## Outward shift of the neighbours, maximum shift of a host atom and defect formation energy of point defects in crystals that contain strontium

MACE 0.3.16 calculations with MACE-MPA-0 provided the outward shift of the neighbours, maximum shift of a host atom and defect formation energy of the 10 point defects in crystals that contain strontium in the table.

```
crystal	crystal structure	defect	mean outward shift of neighbours (Å)	max. shift of a host atom (Å)	defect formation energy (eV)
SrMg2Sb2	P-3m1	Sr-on-Mg antisite, cell of 30 atoms	0.193	0.2	-0.03
SrHfCu2Sb4	P4mm	Sb vacancy (site 2 of 3), cell of 31 atoms	-0.509	0.5	0.73
BaSr3	Fm-3m	Ba vacancy, cell of 31 atoms	-0.163	0.2	0.78
Sr2TiNbO6	P4/mmm	Sr vacancy, cell of 29 atoms	0.085	0.1	2.83
BaSrTiO4	I4mm	O vacancy (site 1 of 3), cell of 34 atoms	0.217	0.2	4.86
BaSr4O5	Immm	O vacancy (site 3 of 3), cell of 29 atoms	0.148	0.2	5.82
SrLaGaO4	I4mm	Ga vacancy, cell of 34 atoms	0.112	0.3	6.84
Sr2CaO3	P-3m1	Ca vacancy, −2.4% biaxial strain in the (0001) plane, cell of 23 atoms	0.204	0.2	7.72
SrCaC2O6	Pmc2_1	Ca vacancy, cell of 39 atoms	0.278	0.4	8.30
SrLaCuO4	I4mm	La vacancy, cell of 34 atoms	0.229	0.3	9.80
```

The highest and lowest values of the defect formation energy are those of the La vacancy in SrLaCuO4 (9.80 eV) and the Sr-on-Mg antisite in SrMg2Sb2 (-0.03 eV). In general, the defect formation energy is higher where the outward shift of the neighbours is larger. Contrary to this tendency, the defect formation energy of the Sr-on-Mg antisite in SrMg2Sb2 (-0.03 eV) is lower than that of the Sr vacancy in Sr2TiNbO6 (2.83 eV), even though the outward shift of the neighbours of the Sr-on-Mg antisite in SrMg2Sb2 (0.193 Å) is larger than that of the Sr vacancy in Sr2TiNbO6 (0.085 Å). For the 7 crystals that contain oxygen, the defect formation energy averages 6.60 eV. The remaining crystals average 0.49 eV.

The pure elements serve as the reference for exchanged atoms in the defect energies, all defects being neutral.